Change in volume per atom and density of states near the Fermi level across point defects in crystals that contain gallium

Below are change in volume per atom and density of states near the Fermi level of 6 point defects in crystals that contain gallium. All values come from PBE calculations in VASP.

| crystal | crystal structure | defect | change in volume (%) | DOS within 0.4 eV of the Fermi level (states/eV per atom) |
|---|---|---|---|---|
| GaInTe2 | R-3m | 7.14% As | -1.727 | 0.41 |
| AlGaNi2 | P4/mmm | 25% Si | -1.162 | 0.41 |
| AlGaPN | Pmm2 | Si-doped, cell of 32 atoms | 0.668 | 0.15 |
| GaInSb2 | R3m | 6.25% Te | 1.101 | 0.11 |
| GaNi | CsCl type | In-doped, cell of 32 atoms | 1.773 | 0.47 |
| MgGa2P2 | P6_3/mmc | 25% Y | 2.163 | 0.15 |

The change in volume per atom varies without clear regard to the density of states near the Fermi level. The density of states near the Fermi level ranges from 0.11 states/eV per atom for GaInSb2 with 6.25% Te to 0.47 states/eV per atom for In-doped GaNi.